# Crystals that contain tin with their computed density, formation energy and volume per atom

Here you will find 10 crystals that contain tin with their density, formation energy and volume per atom, each value calculated using r2SCAN as implemented in the unnamed code.

```
crystal       structure  density (g/cm³)  formation energy (eV/atom)  volume per atom (Å³)
Si2GeSn           P-6m2             4.26                        0.13                  24.1
Si4GeSn             P-1             3.71                        0.06                  22.7
SiSn11               Cm             5.44                        0.04                  33.9
SnSe        zinc blende             4.32                       −0.12                  38.0
Nb4Sn3           I4/mmm             8.80                       −0.15                  19.6
Nb3Sn             Pm-3n             8.84                       −0.23                  18.7
CaAu2Sn2           C2/m             9.13                       −0.50                  24.4
Cd2SnS3           P-3m1             5.61                       −0.63                  21.7
Ti5SnP6            C2/m             4.55                       −0.94                  16.5
Ba3Ti2SnO9        P-3m1             6.47                       −3.09                  13.2
```

There is a general tendency for a higher formation energy to go with a larger volume per atom. Do not expect it to hold for every pair. The trend does not hold for Si2GeSn compared with SnSe. Although Si2GeSn has the higher formation energy, 0.13 eV/atom against −0.12 eV/atom, its volume per atom of 24.1 Å³ is smaller than the 38.0 Å³ of SnSe. Si4GeSn is another exception. Its formation energy is higher than that of CaAu2Sn2 (0.06 eV/atom against −0.50 eV/atom), yet its volume per atom, at 22.7 Å³, is smaller than the 24.4 Å³ of CaAu2Sn2. Averaged over the 3 crystals that contain silicon, the formation energy is 0.08 eV/atom, compared with −0.81 eV/atom for the rest.